We calculated the electron affinity, ionisation energy and band gap of 10 films that contain aluminium with revPBE, running GPAW, and the values are set out in the table below. The calculations started from structures that had already been relaxed with PBE.

```
crystal           crystal structure                   film  electron affinity (eV)  ionisation energy (eV)  band gap (eV)
AlGa2N3(010)                   Imm2                 14.3 Å                     3.7                   5.719          2.061
AlGa4P5(100)                   Imm2                  5.8 Å                     4.9                   5.432          0.578
Al4GaAs2P3(100)                Imm2                  5.9 Å                     4.9                   5.387          0.442
Al4Ga2As3P3(100)                  –  8 Å, P at the surface                     4.1                   5.366          1.273
AlInSbP(11-20)                  R3m                  4.3 Å                     3.6                   5.279          1.685
AlIn3P4(010)                     Cm                  8.3 Å                     3.7                   5.245          1.541
AlGaAsN(11-20)                  R3m                  3.5 Å                     3.0                   5.223          2.227
AlGa2P2N(100)                  Imm2                  3.6 Å                     3.9                   5.127          1.187
AlIn2As3(11-20)                P3m1                  6.4 Å                     4.4                   5.011          0.573
GaAlSb2(11-20)                  R3m                  4.4 Å                     3.5                   4.724          1.272
```

The band gap ranged from 0.442 eV for Al4GaAs2P3(100) to 2.227 eV for AlGaAsN(11-20). Where the band gap was larger, the electron affinity was mostly smaller. One exception was AlGa2N3(010): its band gap was larger than that of GaAlSb2(11-20) (2.061 eV against 1.272 eV), yet its electron affinity, 3.7 eV, was larger than the 3.5 eV of GaAlSb2(11-20).